### Overview of band gaps in crystals that contain selenium

The table lists the band gaps of 15 crystals that contain selenium, calculated with WC in GPAW 26.7.0. Before the present calculations, each structure was relaxed with PBEsol. Unlike the other columns, the mean atomic mass follows from the formula alone.

| crystal | structure | band gap (eV) | mean atomic mass (u) |
|---|---|---|---|
| Pb2SeS | P4/mmm | 0.00 | 131.4 |
| SnSe | rock salt | 0.00 | 98.8 |
| V2SeO2 | I4_1md | 0.00 | 42.6 |
| FeNi2Se4 | spinel | 0.00 | 69.9 |
| GeBiSbSe4 | I-4m2 | 0.00 | 102.8 |
| Zn2Hg2SeS3 | P3m1 | 0.00 | 88.4 |
| MgSnSe2 | P-6m2 | 0.00 | 75.2 |
| Zn5CdTe5Se | P3m1 | 0.39 | 96.4 |
| ZnCdSe4 | P2_1/c | 0.57 | 82.3 |
| Cd2SeS | Pmc2_1 | 0.72 | 84.0 |
| ZnPbSe2 | P6_3mc | 0.78 | 107.6 |
| NaAsTeSe | R3m | 0.85 | 76.1 |
| BeCd2Te2Se | I-4m2 | 0.92 | 94.7 |
| Sr3SeS2 | P-3m1 | 2.14 | 67.7 |
| PbSeO3 | P2_1/m | 2.75 | 66.8 |

In this set, the mean atomic mass does not follow the band gap in any clear way. Band gaps calculated with WC are usually smaller than measured ones.